Surface energy and mean nearest-neighbour distance of films with (010) faces

Below, 10 films with (010) faces are listed together with their surface energy and mean nearest-neighbour distance. All values were computed in UPET with PET-OMAD-S.

```
crystal,crystal structure,film,surface energy (J/m²),mean nearest-neighbour distance (Å)
TaNbB2(010),Amm2,6.5 Å,3.9,2.07
Ta3CN2(010),Imm2,4.5 Å,3.4,1.98
Sc3AlN4(010),C2/m,4.7 Å,3.0,2.02
HfSi(010),Pnma,5.6 Å,2.0,2.53
Nb2AsP(010),Pc,19.1 Å,2.0,2.52
ScCu(010),Cmcm,14.8 Å,1.1,2.63
Mg5Cd(010),C2/m,4.8 Å,0.8,3.01
Ca2ZnSn(010),Amm2,6.5 Å,0.7,2.93
In6SbAs5(010),Cm,13.1 Å,0.5,2.64
GaCuSeS(010),Cc,3.9 Å,0.4,2.24
```

A higher surface energy is, for most entries, accompanied by a smaller mean nearest-neighbour distance. Compared with GaCuSeS(010), ScCu(010) combines a higher surface energy (1.1 J/m² versus 0.4 J/m²) with a larger mean nearest-neighbour distance (2.63 Å versus 2.24 Å), contrary to the tendency stated above.

The comparison of Mg5Cd(010) with In6SbAs5(010) also departs from the trend. Although the surface energy of Mg5Cd(010) is higher (0.8 J/m² compared with 0.5 J/m²), its mean nearest-neighbour distance of 3.01 Å is larger than the 2.64 Å found for In6SbAs5(010). With 3.9 J/m², TaNbB2(010) has the highest surface energy of all entries, whereas the surface energy of GaCuSeS(010), 0.4 J/m², is the lowest.